### Comparing crystals of three elements by mean nearest-neighbour distance and Fermi velocity

Each row of the table is one of 12 crystals of three elements, with its mean nearest-neighbour distance and Fermi velocity as obtained from PBEsol calculations in VASP.

| crystal | mean nearest-neighbour distance (Å) | mean Fermi velocity (×10⁵ m/s) |
|---|---|---|
| TiMoSi2 (Pmm2) | 2.6007 | 5.138 |
| AgAu2Sn (Heusler) | 2.8938 | 9.464 |
| NiPt2Ru (Heusler) | 2.6212 | 2.627 |
| HfAgSn (half-Heusler) | 2.8534 | 5.089 |
| Y2ScNb (Pmm2) | 3.0652 | 2.363 |
| TiVGe2 (Cmmm) | 2.5382 | 3.130 |
| Co2CuPt (Pmmm) | 2.4485 | 2.710 |
| CrWN2 (P4/mmm) | 2.0863 | 4.528 |
| LiNi2Ge (Heusler) | 2.4261 | 4.860 |
| MgGaAu (I-4m2) | 2.6224 | 12.154 |
| Ga2NiPt (P4/mmm) | 2.5530 | 6.370 |
| TaVTe2 (R-3m) | 2.7575 | 3.078 |

At 3.0652 Å, the mean nearest-neighbour distance of Y2ScNb is the largest in this set, while CrWN2 has the smallest mean nearest-neighbour distance, 2.0863 Å. The values in the table do not show any clear tendency linking the mean nearest-neighbour distance with the Fermi velocity.